**Comparing lattice parameter a and density across crystals of the Cu3Au type**

This table gives calculated lattice parameter a and density for 9 crystals of the Cu3Au type. All values come from PBE calculations that we run in VASP 6.6.1.

| crystal | a (Å) | density (g/cm³) |
|---|---|---|
| AuPd3 | 4.00 | 13.4 |
| Rh3N | 3.72 | 10.4 |
| BaRu3 | 4.21 | 9.9 |
| Ga3S | 4.32 | 5.0 |
| SrY3 | 5.24 | 4.1 |
| BaB3 | 4.11 | 4.1 |
| Cs3Ga | 6.47 | 2.9 |
| Ca3Sc | 5.29 | 1.9 |
| Mg3Cl | 4.64 | 1.8 |

Cs3Ga has the largest lattice parameter a in the table (6.47 Å), and Rh3N has the smallest lattice parameter a (3.72 Å). As a rule, the table shows a smaller lattice parameter a for crystals whose density is higher. The trend breaks for Cs3Ga and Mg3Cl. Although the density of Cs3Ga is higher (2.9 g/cm³, compared with 1.8 g/cm³ for Mg3Cl), the lattice parameter a of Cs3Ga is larger (6.47 Å, compared with 4.64 Å).